# Gap between filled and empty levels, outward shift of the neighbours and defect formation energy across point defects in crystals that contain zinc

The table below lists gap between filled and empty levels, outward shift of the neighbours and defect formation energy for 8 point defects in crystals that contain zinc. All values were calculated with PBEsol in the unnamed plane-wave code.

```
crystal      crystal structure                                                                defect  gap between filled and empty levels (eV)  mean outward shift of neighbours (Å)  defect formation energy (eV)
ScZn3GaO6                  R3m                     Ga-on-Zn antisite (site 3 of 3), cell of 33 atoms                                      0.00                                 −0.09                           0.0
Zn2InCuSe4               I-42m                                          Se vacancy, cell of 31 atoms                                      0.65                                  0.02                           2.6
Zn6TeSeS4                 P3m1                            Zn vacancy (site 3 of 6), cell of 35 atoms                                      0.00                                 −0.05                           2.8
Zn2Cd3Te3S2                R3m                     S-on-Te antisite (next to 4 Cd), cell of 30 atoms                                      0.00                                 −0.23                          −0.7
Zn3Te2Se                 I-4m2                                   Te-on-Se antisite, cell of 30 atoms                                      1.13                                  0.14                           0.5
KLaZnH6                   P3m1                                          Zn vacancy, cell of 53 atoms                                      0.00                                  0.21                           3.4
MgZn3F8                   Immm                            Zn vacancy (site 1 of 2), cell of 35 atoms                                      0.00                                  0.14                           8.0
MgZnO2                    P3m1  Zn vacancy, +2% biaxial strain in the (0001) plane, cell of 35 atoms                                      0.00                                  0.29                           5.7
```

Crystals with a higher defect formation energy mostly have a larger outward shift of the neighbours as well. It is a tendency, not a strict rule. Against this, the Zn vacancy in Zn6TeSeS4 has a higher defect formation energy than the Te-on-Se antisite in Zn3Te2Se (2.8 eV against 0.5 eV). Its outward shift of the neighbours, −0.05 Å, is smaller than that of the Te-on-Se antisite in Zn3Te2Se, 0.14 Å. The Zn vacancy in MgZn3F8 comes out with the highest defect formation energy, 8.0 eV. At the other end is the S-on-Te antisite in Zn2Cd3Te3S2, with −0.7 eV. The 3 crystals that contain tellurium have a mean defect formation energy of 0.9 eV. The others average 3.9 eV.

The defects carry no charge. Their energies count atoms as exchanged with the pure elements.